The table below lists the band gap, surface energy and mean nearest-neighbour distance of 6 films with (101) faces, all calculated with r2SCAN+D3(BJ) in the unnamed plane-wave code.

| crystal | crystal structure | film | band gap (eV) | surface energy (J/m²) | mean nearest-neighbour distance (Å) |
|---|---|---|---|---|---|
| Cu2PS4(101) | I-42m | 13.8 Å | 0.0 | 0.5 | 2.1000 |
| ZrO2(101) | P4_2/nmc | 5.9 Å | 4.1 | 1.4 | 2.0885 |
| SnO2(101) | rutile | 10.8 Å | 1.3 | 1.9 | 2.0218 |
| BeO(101) | P4_2/mnm | 11.6 Å | 6.3 | 2.1 | 1.5684 |
| SiO2(101) | rutile | 9.0 Å | 4.9 | 2.5 | 1.6770 |
| NbRh(101) | P4/mmm | 6.8 Å | 0.0 | 2.9 | 2.7137 |

On the whole, band gap and mean nearest-neighbour distance move in opposite directions here. Where the band gap is larger, the mean nearest-neighbour distance is usually smaller. ZrO2(101) and SnO2(101) go against the trend. The band gap is larger for ZrO2(101) (4.1 eV versus 1.3 eV), but the mean nearest-neighbour distance of ZrO2(101) (2.0885 Å) is larger than that of SnO2(101) (2.0218 Å). In this set, NbRh(101) has the largest mean nearest-neighbour distance, 2.7137 Å, and BeO(101) the smallest, 1.5684 Å.